**Electron affinity and band gap: results for films that contain bismuth**

This table covers 15 films that contain bismuth. Listed are electron affinity and band gap, calculated at the PBEsol level with Quantum ESPRESSO 7.5.

| crystal | crystal structure | film | electron affinity (eV) | band gap (eV) |
|---|---|---|---|---|
| KMg3Tl2Bi3(100) | – | 7 Å, Tl at the surface | 4.211 | 0.239 |
| AgBiTeO(100) | P4/nmm | 4.1 Å | 3.810 | 0.429 |
| TaBiTe4(100) | Pmn2_1 | 7.7 Å | 4.335 | 0.494 |
| Ba2Bi2Se3O2(010) | C2/m | 8.3 Å | 2.974 | 1.471 |
| BiVO4(110) | I4_1/amd | 7.7 Å | 5.254 | 2.241 |
| Sc2BiSeBrO3(101) | – | 7 Å, Se at the surface | 3.706 | 2.577 |
| Bi4Te3S3(010) | Cm | 8.4 Å | 4.015 | 0.884 |
| AgBiO2(010) | C2/m | 3.5 Å | 2.998 | 1.978 |
| Al2Ga4BiSbP4(11-20) | – | 8 Å, Bi at the surface | 4.032 | 0.801 |
| Ga2InBiSb2(11-20) | P3m1 | 8.9 Å | 3.988 | 0.432 |
| BiPO4(001) | Cmcm | 3.6 Å | 4.018 | 3.068 |
| BiF3(010) | Pnma | 3.6 Å | 4.037 | 4.270 |
| Sr2Bi(100) | I4/mmm | 5.0 Å | 2.215 | 0.168 |
| Bi2O3(010) | P2_1/c | 8.1 Å | 2.750 | 2.355 |
| BiSbTe2S(010) | Pm | 14.7 Å | 4.390 | 0.493 |

Electron affinity is largest for BiVO4(110) (5.254 eV) and smallest for Sr2Bi(100) (2.215 eV). No clear link between band gap and electron affinity appears in these data.